### Volume per atom and band gap in a set of crystals of space group P-4m2

This table reports calculated volume per atom and band gap for 12 crystals of space group P-4m2. The calculations were made with r2SCAN+D3(BJ) in GPAW. The column of mean atomic masses is derived from the formulas alone.

<table>
<tr><th>crystal</th><th>mean atomic mass (u)</th><th>volume per atom (Å³)</th><th>band gap (eV)</th></tr>
<tr><td>In2BiAs</td><td>128.4</td><td>32.562</td><td>0.00</td></tr>
<tr><td>HgCdSe2</td><td>117.7</td><td>28.824</td><td>0.22</td></tr>
<tr><td>Ga2BiAs</td><td>105.8</td><td>26.719</td><td>0.00</td></tr>
<tr><td>In2AsP</td><td>83.9</td><td>26.645</td><td>0.60</td></tr>
<tr><td>Al2SbP</td><td>51.7</td><td>24.324</td><td>0.96</td></tr>
<tr><td>CdZnS2</td><td>60.5</td><td>21.873</td><td>1.96</td></tr>
<tr><td>Al2AsP</td><td>40.0</td><td>21.458</td><td>1.58</td></tr>
<tr><td>Ga2AsP</td><td>61.3</td><td>21.403</td><td>1.60</td></tr>
<tr><td>Ga2AsN</td><td>57.1</td><td>16.441</td><td>0.00</td></tr>
<tr><td>Be2SeS</td><td>32.3</td><td>15.587</td><td>2.95</td></tr>
<tr><td>B2AsP</td><td>31.9</td><td>12.495</td><td>1.28</td></tr>
<tr><td>GeSiC2</td><td>31.2</td><td>11.058</td><td>1.81</td></tr>
</table>

Where one crystal has a higher mean atomic mass than another, its volume per atom is in most cases larger too. Compared with Al2SbP, Ga2AsP has a higher mean atomic mass, 61.3 u against 51.7 u. Its volume per atom, however, is smaller: 21.403 Å³ for Ga2AsP and 24.324 Å³ for Al2SbP. No consistent trend in volume per atom appears along B2AsP 12.495 Å³, Al2AsP 21.458 Å³, Ga2AsP 21.403 Å³, In2AsP 26.645 Å³, even though only one element changes down a group.